Computed degree of spin polarisation near the Fermi level and maximum atomic spin moment for a set of crystals that contain nickel

Calculated values (LDA, FLEUR MaX-R8.1) of the degree of spin polarisation near the Fermi level and maximum atomic spin moment are tabulated for 10 crystals that contain nickel. Relaxation of the structures had been done with PBEsol in advance. The column of mean atomic mass was obtained from the formula alone.

| crystal | mean atomic mass (u) | degree of spin polarisation (%) | max. spin moment of an atom (μB) |
|---|---|---|---|
| Co2NiPt3 (C2/m) | 127 | 60 | 1.835 |
| FeNi (WC type) | 57 | 23 | 2.137 |
| Mn2Ni4AuPd (Pmmm) | 81 | 3 | 3.280 |
| CoNiPt (Imm2) | 104 | 55 | 1.769 |
| Fe3Ni2Pd (C2/m) | 65 | 38 | 2.632 |
| MnNiRhSn (F-43m) | 84 | 31 | 3.439 |
| Mn2NiAuSb2 (R3m) | 102 | 2 | 3.778 |
| Ni2PdPt2 (Imm2) | 123 | 38 | 0.678 |
| Fe2CoNi (P2/m) | 57 | 48 | 2.396 |
| CoNi2Si (Heusler) | 51 | 50 | 0.897 |

As a rule, the degree of spin polarisation near the Fermi level falls as the maximum atomic spin moment rises in this table. An exception is Co2NiPt3: its maximum atomic spin moment is larger than that of Ni2PdPt2 (1.835 μB against 0.678 μB), yet its degree of spin polarisation near the Fermi level is higher (60 % against 38 %). Mean degree of spin polarisation near the Fermi level: 12 % for the 3 crystals that contain manganese, 45 % for all others. The highest degree of spin polarisation near the Fermi level in the table is found for Co2NiPt3 (60 %), the lowest for Mn2NiAuSb2 (2 %).